Worked example: the minimum direct gap, volume per atom and density of crystals of space group P-3m1

The table below lists the minimum direct gap, volume per atom and density of 16 crystals of space group P-3m1. All values were calculated with WC in SIESTA.

<table>
<tr><th>crystal</th><th>minimum direct gap (eV)</th><th>volume per atom (Å³)</th><th>density (g/cm³)</th></tr>
<tr><td>Cs2PtC2</td><td>1.30</td><td>27.659</td><td>5.82</td></tr>
<tr><td>Rb2PtC2</td><td>1.11</td><td>25.520</td><td>5.08</td></tr>
<tr><td>CaCd2As2</td><td>0.32</td><td>23.610</td><td>5.83</td></tr>
<tr><td>K2PtC2</td><td>0.96</td><td>23.400</td><td>4.22</td></tr>
<tr><td>ZrSiO4</td><td>4.26</td><td>22.779</td><td>2.23</td></tr>
<tr><td>SnSiO4</td><td>1.29</td><td>22.573</td><td>2.58</td></tr>
<tr><td>HfSiO4</td><td>4.43</td><td>22.531</td><td>3.32</td></tr>
<tr><td>TiSiO4</td><td>3.28</td><td>20.451</td><td>1.89</td></tr>
<tr><td>Na2CuCl3</td><td>1.92</td><td>19.769</td><td>3.02</td></tr>
<tr><td>Na2PdC2</td><td>0.87</td><td>18.124</td><td>3.23</td></tr>
<tr><td>Cs2TiF6</td><td>5.03</td><td>17.983</td><td>4.39</td></tr>
<tr><td>Li2CuCl3</td><td>2.73</td><td>16.445</td><td>3.09</td></tr>
<tr><td>Mg3SO2</td><td>0.24</td><td>12.123</td><td>3.13</td></tr>
<tr><td>Na2LiF3</td><td>6.66</td><td>11.095</td><td>2.74</td></tr>
<tr><td>MgZn2N2</td><td>0.38</td><td>10.900</td><td>5.58</td></tr>
<tr><td>Li2AgF3</td><td>2.30</td><td>10.071</td><td>4.91</td></tr>
</table>

In this table, density and volume per atom show no clear relation to each other. Let us recall how density is obtained. We take the mean atomic mass, in u, and divide it by the volume per atom, in Å³. Multiplying by 1.6605 then gives the density in g/cm³.

The 3 crystals that contain lithium have a mean volume per atom of 12.537 Å³, while the others have a mean of 20.571 Å³. In the series TiSiO4 20.451 Å³, ZrSiO4 22.779 Å³, HfSiO4 22.531 Å³, a single element is replaced by the next one down its group. The volume per atom rises at some steps and falls at others.